Table of crystals of space group Fm-3m with volume per atom, formation energy and density

The following table holds volume per atom, formation energy and density of 13 crystals of space group Fm-3m, as computed with PBEsol in VASP 6.6.1. The mean atomic mass is not a calculated result. It follows directly from the formula.

| crystal | volume per atom (Å³) | mean atomic mass (u) | formation energy (eV/atom) | density (g/cm³) |
|---|---|---|---|---|
| Ba2HfPbO6 | 14.89 | 76 | −2.67 | 8.4 |
| Ba2ZnWSe6 | 25.31 | 100 | −0.87 | 6.5 |
| La2TiCoS6 | 18.86 | 58 | −1.42 | 5.1 |
| Cs2AgPCl6 | 26.15 | 62 | −1.20 | 3.9 |
| BaCaTa2O6 | 13.16 | 64 | −2.92 | 8.0 |
| K2GaInCl6 | 28.80 | 48 | −1.39 | 2.7 |
| K2MnAgF6 | 15.29 | 35 | −2.32 | 3.9 |
| HfTiSn2O6 | 12.75 | 56 | −2.42 | 7.3 |
| Cs2AuAsCl6 | 27.13 | 75 | −1.16 | 4.6 |
| Rb2GaAuCl6 | 25.37 | 65 | −1.26 | 4.3 |
| ZrHfSn2O6 | 13.91 | 60 | −2.47 | 7.2 |
| LaYTi2S6 | 19.86 | 52 | −1.51 | 4.3 |
| V3Cr | 12.40 | 51 | −0.04 | 6.9 |

Among these crystals, K2GaInCl6 shows the largest volume per atom (28.80 Å³), while V3Cr shows the smallest (12.40 Å³). The density and the volume per atom tend to move in opposite directions: a higher density usually comes with a smaller volume per atom. Ba2HfPbO6 and V3Cr do not fit the tendency. With the higher density (8.4 g/cm³ against 6.9 g/cm³), Ba2HfPbO6 still has the larger volume per atom (14.89 Å³ against 12.40 Å³). Ba2HfPbO6 has more volume per atom than V3Cr and still comes out denser. Its atoms weigh 76 u on average, against 51 u in V3Cr. Since density is mean atomic mass over volume per atom, this difference in mass decides the comparison. The 4 crystals that contain chlorine have a mean volume per atom of 26.86 Å³. The others average 16.27 Å³.